## Table of density of states near the Fermi level and defect formation energy, point defects in crystals that contain arsenic

Calculated density of states near the Fermi level and defect formation energy for 15 point defects in crystals that contain arsenic follow. Method: PBE, program: VASP.

| crystal | crystal structure | defect | DOS within 0.4 eV of the Fermi level (states/eV per atom) | defect formation energy (eV) |
|---|---|---|---|---|
| BaCuRuAs2 | I-4m2 | Ru vacancy, cell of 24 atoms | 0.73 | 0.280 |
| CaFe2As2 | I4/mmm | As interstitial, cell of 26 atoms | 0.70 | 4.224 |
| SrNi2As2 | I4/mmm | As interstitial, +1.2% biaxial strain in the (001) plane, cell of 26 atoms | 0.61 | 2.428 |
| In2SbAs | R-3m | As-on-Sb antisite, cell of 28 atoms | 0.53 | -0.007 |
| SrPd2As2 | P4/nmm | Pd vacancy (5-fold site), cell of 29 atoms | 0.49 | 1.263 |
| Pd2PbAs2 | P4/nmm | Pb-on-Pd antisite (5-fold site), cell of 30 atoms | 0.42 | 1.510 |
| Nb4AsP3 | C2 | As vacancy, cell of 31 atoms | 0.41 | 3.556 |
| Ta2AsP | Imm2 | As vacancy, cell of 35 atoms | 0.30 | 3.732 |
| Al5GaAs5P | P3m1 | P-on-Al antisite (site 2 of 5), cell of 36 atoms | 0.29 | 1.455 |
| ScAs | rock salt | Sc vacancy, cell of 31 atoms | 0.25 | 5.063 |
| In2AsN | R3m | As interstitial, cell of 29 atoms | 0.23 | 1.161 |
| Hg2AsI | R3m | Hg-on-I antisite, cell of 28 atoms | 0.21 | 1.726 |
| AlGaAsN | P3m1 | N vacancy, cell of 35 atoms | 0.20 | 1.175 |
| AlInSbAs | R3m | In-on-Sb antisite, cell of 28 atoms | 0.18 | 1.240 |
| GaInAsN | R3m | As-on-Ga antisite, cell of 28 atoms | 0.15 | 1.779 |

Density of states near the Fermi level is highest for the Ru vacancy in BaCuRuAs2, at 0.73 states/eV per atom, and lowest for the As-on-Ga antisite in GaInAsN, at 0.15 states/eV per atom. The table gives no clear connection between defect formation energy and density of states near the Fermi level. The defect formation energy of the Pd vacancy in SrPd2As2 and the In-on-Sb antisite in AlInSbAs is almost equal, 1.263 eV and 1.240 eV. Their density of states near the Fermi level differs clearly: 0.49 states/eV per atom against 0.18 states/eV per atom.

The defects are treated as neutral, with energies for atom exchange against the pure elements.